Table of band gaps for crystals of two elements

The band gaps given here for 8 crystals of two elements are calculated values (revTPSS, VASP 6.6.1). The structures used in these calculations had previously been relaxed with r2SCAN. Values of the mean atomic mass were obtained from the formula, not from the calculations.

```
crystal  structure  mean atomic mass (u)  band gap (eV)
CuS         P6_3mc                 47.80           0.00
SnO2            Cc                 50.24           2.49
Ga2O3         C2/m                 37.49           2.40
WSe3        P6/mmm                105.19           0.00
ZrCd3       I4/mmm                107.11           0.00
Li5In4       P-3m1                 54.89           0.00
SiO2        rutile                 20.03           5.75
Sc2O3         Ia-3                 27.58           4.02
```

A higher mean atomic mass is mostly accompanied by a smaller band gap in this table. SnO2 and CuS do not follow this trend. SnO2 has the higher mean atomic mass (50.24 u against 47.80 u), but its band gap is larger (2.49 eV against 0.00 eV).